Calculated substitution energy and maximum gap near the Fermi level for point defects in crystals that contain sulfur

The table lists the substitution energy and maximum gap near the Fermi level of 15 point defects in crystals that contain sulfur, calculated with PBEsol in VASP.

```
crystal        crystal structure                                                              defect  substitution energy (eV)  max. gap near the Fermi level (eV)
PtS                     P4_2/mmc  N-doped, +1.5% biaxial strain in the (001) plane, cell of 32 atoms                     3.158                                 0.5
Li2VCuS4                   P-42m                                          Mo-doped, cell of 32 atoms                     1.702                                 1.2
Ga4Se3S                        –                                   Cd-doped, sheet, cell of 32 atoms                     1.360                                 1.5
MoTeS                          –                                   Bi-doped, sheet, cell of 36 atoms                     1.356                                 1.1
MgZnSeS                     P3m1                                          Cl-doped, cell of 36 atoms                     1.164                                 1.8
Zn2CdHgS4                   P3m1                                          Ga-doped, cell of 32 atoms                     1.054                                 0.4
In2SeS2                   I4_1md                                          Po-doped, cell of 40 atoms                     0.836                                 1.4
GaInSeS                        –                                   Zn-doped, sheet, cell of 36 atoms                     0.740                                 1.5
MgZn3Se2S2                  P3m1                                          Cd-doped, cell of 32 atoms                     0.405                                 1.3
Zr3HfS8                       Pm                                           Y-doped, cell of 24 atoms                     0.278                                 0.9
CuAgS                       Pnma                                          Se-doped, cell of 24 atoms                     0.232                                 0.4
Ag3AsS3                      R3c                                          Si-doped, cell of 28 atoms                     0.026                                 0.6
Cu10Hg2Sb4S13              I-42m                                          Zn-doped, cell of 29 atoms                    -0.553                                 0.3
GeCS4                        I-4                                          Al-doped, cell of 30 atoms                    -0.647                                 1.6
CsRbSCl6                   F-43m                                          Se-doped, cell of 36 atoms                    -1.060                                 2.2
```

In this table, substitution energy and maximum gap near the Fermi level show no clear relation. Each defect is neutral, with its energy given for atoms exchanged with the pure elements.